**Gap between filled and empty levels and distance to the site's neighbours of point defects in crystals that contain gallium**

Listed below are 8 point defects in crystals that contain gallium together with their gap between filled and empty levels and distance to the site's neighbours. All values were obtained from HSE06 calculations performed in VASP 6.6.1.

```
crystal        crystal structure                      defect  gap between filled and empty levels (eV)  mean distance to neighbours (Å)
GaN                    rock salt                    6.25% Co                                       2.1                            2.049
GaP                  zinc blende   B-doped, cell of 54 atoms                                       2.3                            2.079
YGaO3                     P6_3cm  Pb-doped, cell of 30 atoms                                       0.9                            2.257
InGaZnO4                     R3m  Sb-doped, cell of 28 atoms                                       1.7                            2.274
AgGaS2                     I-42d                      25% In                                       2.1                            2.460
Ga2CuAgTe2Se2                 C2  Sb-doped, cell of 40 atoms                                       0.0                            2.615
Ga2Te5                      I4/m  Al-doped, cell of 56 atoms                                       1.7                            2.641
GaCuTe2                    I-42d                      25% Ge                                       0.0                            2.754
```

Sb-doped Ga2CuAgTe2Se2 and Al-doped Ga2Te5 have nearly the same distance to the site's neighbours (2.615 Å and 2.641 Å) but clearly different values of the gap between filled and empty levels (0.0 eV and 1.7 eV). Across the table, the gap between filled and empty levels mostly falls as the distance to the site's neighbours rises, though not in every case. One case that departs from this is AgGaS2 with 25% In, whose distance to the site's neighbours of 2.460 Å exceeds the 2.257 Å of Pb-doped YGaO3, while its gap between filled and empty levels of 2.1 eV is larger than the 0.9 eV of Pb-doped YGaO3. The mean gap between filled and empty levels is 0.6 eV for the 3 crystals that contain tellurium and 1.8 eV for the rest of the table.